The table below lists ionisation energy, minimum direct gap and electron affinity for 11 films that contain germanium, all calculated with PBE in VASP 6.6.1. The geometries come from an earlier relaxation with PBEsol.

| crystal | crystal structure | film | ionisation energy (eV) | minimum direct gap (eV) | electron affinity (eV) |
|---|---|---|---|---|---|
| ZrGeO4(001) | I4_1/a | 7.9 Å | 7.5 | 3.970 | 3.527 |
| Al2Ge2O7(001) | C2/c | 4.6 Å | 6.6 | 3.315 | 3.290 |
| BeGeAs2(11-20) | P3m1 | 3.8 Å | 5.6 | 1.567 | 4.123 |
| Si3GeC2(100) | Imm2 | 9.4 Å | 5.3 | 0.564 | 4.704 |
| Si3Ge(11-20) | P3m1 | 5.8 Å, H-capped | 5.2 | 2.495 | 2.989 |
| Sc2GeTe4(100) | I-4m2 | 5.8 Å | 4.9 | 1.161 | 4.197 |
| Ge2SnS3(11-20) | P3m1 | 7.7 Å | 4.7 | 1.008 | 3.799 |
| MgGeN2(11-20) | P3m1 | 16.0 Å | 4.6 | 0.602 | 3.985 |
| SiGe3(10-10) | P6_3mc | 6.9 Å, H-capped | 4.6 | 1.113 | 3.502 |
| GeSn4Te2S3(010) | R3m | 8.3 Å | 4.6 | 0.967 | 3.747 |
| Ge3Sn(11-20) | P3m1 | 10.4 Å, H-capped | 4.4 | 0.830 | 3.610 |

The highest ionisation energy in the table belongs to ZrGeO4(001) (7.5 eV), the lowest to Ge3Sn(11-20) (4.4 eV). There is a clear tendency in the table for a larger minimum direct gap to come with a higher ionisation energy.

The tendency does not hold for SiGe3(10-10) compared with Si3GeC2(100). Although the minimum direct gap of SiGe3(10-10) is larger, at 1.113 eV against 0.564 eV, its ionisation energy of 4.6 eV is lower than the 5.3 eV of Si3GeC2(100). The 3 crystals that contain tin have a mean ionisation energy of 4.6 eV, and the others one of 5.5 eV.